# The density of states near the Fermi level, outward shift of the neighbours and maximum shift of a host atom of aluminium vacancies

The following table gives calculated values for 10 aluminium vacancies: the density of states near the Fermi level, outward shift of the neighbours and maximum shift of a host atom, obtained with PBE in VASP 6.6.1.

| crystal | crystal structure | defect | DOS within 0.4 eV of the Fermi level (states/eV per atom) | mean outward shift of neighbours (Å) | max. shift of a host atom (Å) |
|---|---|---|---|---|---|
| AlGaAsN | R3m | Al vacancy, cell of 27 atoms | 0.15 | 0.56 | 0.564 |
| ZrHfAl4C5 | R3m | Al vacancy (site 3 of 4), cell of 32 atoms | 0.27 | 0.04 | 0.137 |
| Al10WMo | P312 | Al vacancy (site 5 of 5), cell of 35 atoms | 0.28 | −0.03 | 0.146 |
| TaNbAl6 | P4/mmm | Al vacancy (next to 8 Al and 4 Ta), cell of 31 atoms | 0.30 | −0.03 | 0.060 |
| ZrAl3 | I4/mmm | Al vacancy (site 2 of 3), cell of 31 atoms | 0.32 | −0.04 | 0.123 |
| CaAl2InAs | P3m1 | Al vacancy (4-fold site), cell of 29 atoms | 0.35 | −0.36 | 0.579 |
| ZnAl6 | R-3m | Al vacancy (site 2 of 3), cell of 27 atoms | 0.40 | −0.03 | 0.075 |
| Al5In | C2/m | Al vacancy (site 1 of 3), cell of 35 atoms | 0.43 | −0.07 | 0.572 |
| Ti4Al11Ni | P4mm | Al vacancy (site 7 of 7), cell of 31 atoms | 0.60 | −0.03 | 0.077 |
| AlRu | CsCl type | Al vacancy, cell of 31 atoms | 0.87 | −0.07 | 0.067 |

With 0.87 states/eV per atom, the density of states near the Fermi level of the Al vacancy in AlRu is the highest in the table. The density of states near the Fermi level of the Al vacancy in AlGaAsN, 0.15 states/eV per atom, is the lowest. On the whole, the outward shift of the neighbours and the density of states near the Fermi level move in opposite directions: where the outward shift of the neighbours is larger, the density of states near the Fermi level is mostly lower. Compare the Al vacancy in Ti4Al11Ni with the Al vacancy in CaAl2InAs: the outward shift of the neighbours is larger for the Al vacancy in Ti4Al11Ni (−0.03 Å) than for the Al vacancy in CaAl2InAs (−0.36 Å), while the density of states near the Fermi level of the Al vacancy in Ti4Al11Ni (0.60 states/eV per atom) is higher than that of the Al vacancy in CaAl2InAs (0.35 states/eV per atom). This is an exception to the tendency.